UPET was used to compute the volumes per atom of 11 crystals of three elements with PET-OMat-S. The table collects the results. The mean atomic mass is simply worked out from the chemical formula, not from the calculations.

```
crystal   structure  mean atomic mass (u)  volume per atom (Å³)
MgAl2N2        R-3m                 21.26                  11.4
Si5Ge2C5         Cm                 28.81                  16.1
Fe5B2P       I4/mcm                 41.48                   9.5
ScNi2Si2     I4/mmm                 43.70                  13.9
Nb2VN3       I4/mmm                 46.46                  10.5
PrYAl4        F-43m                 56.29                  21.2
KLiTe        P4/nmm                 57.88                  30.4
Ta2PC        P4/mmm                101.22                  13.9
AgAuBr2        R-3m                116.16                  24.6
Hf2NiRu        Cmmm                129.19                  16.6
K3NaPb8        P3m1                149.82                  35.8
```

As a rule, the mean atomic mass goes up with the volume per atom. It is a tendency, not a law. Not every crystal fits. Si5Ge2C5 has a larger volume per atom than Nb2VN3, 16.1 Å³ against 10.5 Å³. Yet its mean atomic mass is lower, 28.81 u against 46.46 u. At the top for volume per atom stands K3NaPb8, with 35.8 Å³. At the bottom stands Fe5B2P, with 9.5 Å³.